## Calculated band gaps for crystals with the half-Heusler structure

The table lists the band gaps of 8 crystals with the half-Heusler structure, calculated with G0W0@PBE in ABINIT. Before these calculations, the structures were relaxed with PBEsol. Mean atomic mass follows from the formula alone and is not a result of the calculations.

| crystal | band gap (eV) | mean atomic mass (u) |
|---|---|---|
| TiNiSi | 1.25 | 44.9 |
| ZrPtSi | 1.77 | 104.8 |
| ZrNiSn | 1.10 | 89.5 |
| TiPtSi | 1.32 | 90.3 |
| LaOF | 7.25 | 58.0 |
| HfPtSi | 1.72 | 133.9 |
| ScNiBi | 0.59 | 104.2 |
| HfNiGe | 1.22 | 103.3 |

Knowing the band gap of a crystal in this table says little about its mean atomic mass. The band gap ranges from 0.59 eV for ScNiBi to 7.25 eV for LaOF.